## Crystals of space group R3m that contain tin: volume per atom and minimum optical phonon frequency

Recorded below are the volume per atom and minimum optical phonon frequency of 11 crystals of space group R3m that contain tin. Every value was calculated with GFN1-xTB using tblite.

| crystal | volume per atom (Å³) | min. optical phonon at Γ (cm⁻¹) |
|---|---|---|
| Ge4Sn | 25.85 | 28 |
| Si2Ge7Sn | 24.55 | 30 |
| GeSnC12 | 7.50 | 74 |
| Ge5Sn2C | 22.63 | 30 |
| Si2Sn3 | 28.67 | 18 |
| Ge5Sn4C | 25.27 | -109 |
| Si4SnC5 | 11.66 | 88 |
| Si4Sn | 23.69 | 35 |
| Si6GeSn3 | 24.83 | 30 |
| Si3Ge2Sn5 | 27.86 | 20 |
| Ge5Sn4Pb | 29.28 | 20 |

No crystal in the table exceeds Si4SnC5 in minimum optical phonon frequency (88 cm⁻¹), and none falls below Ge5Sn4C (-109 cm⁻¹). On the whole, the volume per atom is smaller where the minimum optical phonon frequency is higher. The tendency fails for Ge5Sn4Pb relative to Ge5Sn4C: the minimum optical phonon frequency is higher for Ge5Sn4Pb (20 cm⁻¹, as against -109 cm⁻¹), whereas the volume per atom is larger (29.28 Å³, as against 25.27 Å³).

In the phonon table, imaginary frequencies are recorded as negative values. Where such a value occurs, the structure is not stable in the form given.